## Point defects in crystals that contain zinc: calculated maximum shift of a host atom and maximum gap near the Fermi level

For 6 point defects in crystals that contain zinc I calculated the maximum shift of a host atom and maximum gap near the Fermi level with PBE, running the calculations in the unnamed code. The results are in the table that follows.

```
crystal,crystal structure,defect,max. shift of a host atom (Å),max. gap near the Fermi level (eV)
ZnRh2O4,spinel,"Rh-on-Zn antisite, cell of 56 atoms",0.1,0.5
MgZn2O3,P3m1,"O vacancy (site 5 of 6), cell of 35 atoms",0.3,0.9
ZnGeP2,I-42d,"Ge-on-P antisite, cell of 40 atoms",0.1,0.9
Zn4Te2SeS,Cm,"O interstitial, cell of 33 atoms",0.8,1.0
MgZn5O6,P3m1,"O vacancy (site 1 of 6), cell of 35 atoms",0.3,1.1
MgZn3O4,Pm-3m,"Mg-on-Zn antisite, cell of 32 atoms",0.0,1.2
```

There is no clear tendency linking the maximum gaps near the Fermi level and the maximum shifts of a host atom of these crystals.